Crystals of space group Pm: minimum direct gaps

Here we collect the minimum direct gaps of 12 crystals of space group Pm. The values come from calculations with PBEsol, run in GPAW 26.7.0. These calculations start from structures relaxed beforehand with r2SCAN. The mean atomic mass comes from the chemical formula, not from the calculations.

| crystal | mean atomic mass (u) | minimum direct gap (eV) |
|---|---|---|
| Si3Ge3N8 | 29.6 | 3.40 |
| Si2GeSnO8 | 31.3 | 2.15 |
| Ti2SnPb3O9 | 65.3 | 2.12 |
| Al3InN4 | 31.5 | 2.10 |
| Hf3Ge3N8 | 61.8 | 1.35 |
| TiSi2GeO8 | 25.4 | 1.18 |
| Zr3TiSe2O6 | 48.0 | 1.13 |
| AlIn3P4 | 61.9 | 1.06 |
| ZnCd3Se4 | 89.8 | 0.55 |
| YScAlN3 | 33.8 | 0.53 |
| SnPb3Te2Se2 | 144.2 | 0.40 |
| Sc3Ge2BiTe8 | 107.9 | 0.40 |

In most cases, a higher mean atomic mass comes with a smaller minimum direct gap. Ti2SnPb3O9 and YScAlN3 break the pattern. The mean atomic mass is 65.3 u for Ti2SnPb3O9 and 33.8 u for YScAlN3. The minimum direct gap is 2.12 eV for Ti2SnPb3O9 and 0.53 eV for YScAlN3, so that of Ti2SnPb3O9 is larger. This is not the only exception. For Si2GeSnO8 and TiSi2GeO8, the mean atomic mass is 31.3 u and 25.4 u, so Si2GeSnO8 has the higher mean atomic mass. The minimum direct gap is 2.15 eV for Si2GeSnO8 and 1.18 eV for TiSi2GeO8, so the minimum direct gap of Si2GeSnO8 is larger.